## Point defects in crystals that contain nitrogen and their calculated substitution energy, maximum gap near the Fermi level and change in volume per atom

We consider 11 point defects in crystals that contain nitrogen. Their substitution energy, maximum gap near the Fermi level and change in volume per atom were calculated at the r2SCAN+D3(BJ)-ATM level with the unnamed code and are listed in the table.

```json
[
  {"crystal": "SiGe5N8", "crystal structure": "Pm", "defect": "In-doped, cell of 28 atoms", "substitution energy (eV)": 3.01, "max. gap near the Fermi level (eV)": 2.8, "change in volume (%)": 3.572},
  {"crystal": "CN", "crystal structure": "Pnnm", "defect": "Ga-doped, cell of 64 atoms", "substitution energy (eV)": 4.24, "max. gap near the Fermi level (eV)": 2.9, "change in volume (%)": 3.403},
  {"crystal": "AlN", "crystal structure": "wurtzite", "defect": "Br-doped, cell of 72 atoms", "substitution energy (eV)": 9.87, "max. gap near the Fermi level (eV)": 4.4, "change in volume (%)": 2.786},
  {"crystal": "GaInN2", "crystal structure": "Cm", "defect": "Sn-doped, cell of 36 atoms", "substitution energy (eV)": 1.86, "max. gap near the Fermi level (eV)": 0.6, "change in volume (%)": 2.261},
  {"crystal": "Zn2PN3", "crystal structure": "Cmc2_1", "defect": "As-doped, cell of 36 atoms", "substitution energy (eV)": 2.84, "max. gap near the Fermi level (eV)": 2.9, "change in volume (%)": 1.619},
  {"crystal": "CdCN2", "crystal structure": "R-3m", "defect": "Al-doped, cell of 64 atoms", "substitution energy (eV)": 2.78, "max. gap near the Fermi level (eV)": 2.3, "change in volume (%)": 1.387},
  {"crystal": "Mg2TaN3", "crystal structure": "C2/m", "defect": "Zr-doped, cell of 36 atoms", "substitution energy (eV)": 0.84, "max. gap near the Fermi level (eV)": 1.7, "change in volume (%)": 1.261},
  {"crystal": "Si2N2O", "crystal structure": "Cmc2_1", "defect": "Se-doped, cell of 60 atoms", "substitution energy (eV)": 4.87, "max. gap near the Fermi level (eV)": 5.2, "change in volume (%)": 1.213},
  {"crystal": "InN", "crystal structure": "wurtzite", "defect": "Ta-doped, cell of 36 atoms", "substitution energy (eV)": -1.69, "max. gap near the Fermi level (eV)": 0.3, "change in volume (%)": 0.595},
  {"crystal": "GaN", "crystal structure": "wurtzite", "defect": "V-doped, cell of 48 atoms", "substitution energy (eV)": 0.09, "max. gap near the Fermi level (eV)": 1.7, "change in volume (%)": 0.348},
  {"crystal": "YAl3In2N6", "crystal structure": "P3m1", "defect": "O-doped, cell of 48 atoms", "substitution energy (eV)": -2.44, "max. gap near the Fermi level (eV)": 1.4, "change in volume (%)": -0.382}
]
```

In general, the substitution energy is higher where the maximum gap near the Fermi level is larger, with some exceptions. An example that departs from the trend is V-doped GaN. Its maximum gap near the Fermi level of 1.7 eV lies above the 0.6 eV of Sn-doped GaInN2, yet its substitution energy is lower: 0.09 eV against 1.86 eV.